**Calculated band gap and effective electron mass of crystals that contain magnesium**

For this exercise, 15 crystals that contain magnesium were calculated with PBEsol in Quantum ESPRESSO, and the table gives their band gap and effective electron mass. Unlike the other columns, the mean atomic mass comes straight from the formula and not from the calculations.

```
crystal             mean atomic mass (u)  band gap (eV)  electron mass (mₑ)
MgVAsO6 (Cm)                       27.35            2.2               2.966
MgSc4ZnO8 (F-43m)                  28.39            3.6               0.561
BaMgHfTiO6 (Pmmm)                  48.40            2.2               0.488
Ba2MgB2O6 (R-3m)                   37.87            4.8               0.485
Mg2HfSiO6 (Cc)                     35.12            4.6               0.448
Mg5ZnSe6 (C2/m)                    55.06            1.0               0.299
MgBe7C4 (P-43m)                    11.29            0.9               0.291
Mg2PCl (P-6m2)                     28.76            1.2               0.283
MgSb2O6 (P4_2/mnm)                 40.42            1.2               0.263
Mg3BeC2 (Pn-3m)                    17.66            0.7               0.256
Mg3Zn5O8 (Cm)                      32.99            1.5               0.228
MgZn2Ga2O6 (R3m)                   35.50            1.2               0.225
Mg3Zn4CdO8 (Pm)                    35.93            0.9               0.201
MgGa2GeN4 (Pmm2)                   36.55            0.9               0.179
MgZn3CdTe5 (R3m)                   97.09            0.9               0.088
```

- Of the crystals in the table, MgVAsO6 has the largest effective electron mass, 2.966 mₑ, and MgZn3CdTe5 the smallest, 0.088 mₑ.
- Crystals with a larger band gap mostly have a larger effective electron mass as well.
- Not every pair follows this. Although MgZn2Ga2O6 has a larger band gap than MgBe7C4 (1.2 eV against 0.9 eV), its effective electron mass is smaller (0.225 mₑ against 0.291 mₑ).

Whether all of these crystals can be made is not something such calculations reveal. Some have only been studied on paper.